## Data set: minimum direct gap and ionisation energy of films with (100) faces

The data set covers 9 films with (100) faces. Their minimum direct gap and ionisation energy are computed values, from LDA calculations run in Quantum ESPRESSO. Before these calculations, all geometries had been optimised using PBEsol.

| crystal | crystal structure | film | minimum direct gap (eV) | ionisation energy (eV) |
|---|---|---|---|---|
| Al2O3(100) | C2/m | 22.9 Å | 4.56 | 7.1 |
| SiO2(100) | rutile | 14.7 Å | 4.51 | 8.8 |
| HfO2(100) | – | 12 Å, O at the surface | 4.06 | 8.0 |
| ZrO2(100) | – | 8 Å, O at the surface | 3.50 | 7.6 |
| Hf5S2O8(100) | – | 12 Å, S at the surface | 1.45 | 6.7 |
| SiGe(100) | C2/m | 12.8 Å, H-capped | 0.81 | 4.7 |
| Sc2GeTe2Se2(100) | Imm2 | 8.4 Å | 0.54 | 4.8 |
| SiGeSn(100) | C2/m | 18.6 Å, H-capped | 0.40 | 4.5 |
| Sr2Li2TeC(100) | Pmn2_1 | 8.2 Å | 0.28 | 2.7 |

Of the crystals listed, Sr2Li2TeC(100) has the lowest ionisation energy (2.7 eV) and SiO2(100) the highest (8.8 eV). On the whole, ionisation energy and minimum direct gap rise together: where the ionisation energy is higher, the minimum direct gap tends to be larger as well. The trend does not hold for HfO2(100) and Al2O3(100). Although HfO2(100) has the higher ionisation energy of the two (8.0 eV versus 7.1 eV), its minimum direct gap of 4.06 eV is smaller than that of Al2O3(100) (4.56 eV). The mean ionisation energy is 7.6 eV for the 5 crystals that contain oxygen and 4.2 eV for those that do not.